Below are density and formation energy of 18 crystals of space group Fm-3m. All values were calculated in MACE with MACE-MPA-0.

| crystal | density (g/cm³) | formation energy (eV/atom) |
|---|---|---|
| Mg7V | 2.1 | 0.170 |
| NaYZr2O6 | 4.6 | −3.001 |
| SrCa2IrO6 | 5.0 | −1.955 |
| Ca2LiReO6 | 5.3 | −2.378 |
| Sr2NbInO6 | 5.6 | −2.686 |
| La2AlFeSe6 | 6.0 | −0.985 |
| La2TiCuSe6 | 6.0 | −1.086 |
| Ba2NbAlO6 | 6.2 | −3.025 |
| Sr2RuBiO6 | 6.4 | −1.889 |
| Cs2NbSbO6 | 6.6 | −1.874 |
| Ba2CaOsO6 | 6.6 | −2.428 |
| Ga8PN7 | 6.7 | 0.104 |
| Ba2CdOsO6 | 7.4 | −1.973 |
| ZrSnPb2O6 | 8.3 | −2.040 |
| TiSnPb2O6 | 8.5 | −1.975 |
| HfSnPb2O6 | 9.5 | −2.116 |
| ZnPb3 | 9.9 | 0.136 |
| Ni7Au | 10.7 | 0.088 |

The density does not follow the formation energy in any clear way here. Moving one element down its group does not shift the density in one direction: TiSnPb2O6 8.5 g/cm³, ZrSnPb2O6 8.3 g/cm³, HfSnPb2O6 9.5 g/cm³. Calculations of this kind cannot tell whether each crystal can be made, and some of them exist only on paper.